### Band gaps of crystals that contain silicon

Band gaps were calculated for 7 crystals that contain silicon with revPBE+D3(BJ) in VASP and are collected below. Crystal structures were relaxed with PBEsol before these calculations. The mean atomic mass column comes from the formula, not from the calculations.

| crystal | structure | band gap (eV) | mean atomic mass (u) |
|---|---|---|---|
| Si2SnCO8 | P3m1 | 2.81 | 26.2 |
| SiGe2SnO8 | P1 | 3.49 | 35.0 |
| SiGe3O8 | C2 | 3.72 | 31.2 |
| SiGeO4 | C222_1 | 4.33 | 27.5 |
| Si3N4 | P6_3/m | 4.37 | 20.0 |
| Si3GeO8 | C2 | 4.78 | 23.7 |
| SiO2 | P4_12_12 | 5.74 | 20.0 |

Where the mean atomic mass is higher, the band gap is mostly smaller. Exception: SiGe3O8 has the higher mean atomic mass (31.2 u vs 26.2 u for Si2SnCO8), but its band gap is larger (3.72 eV vs 2.81 eV). Range of band gap: from 2.81 eV for Si2SnCO8 to 5.74 eV for SiO2.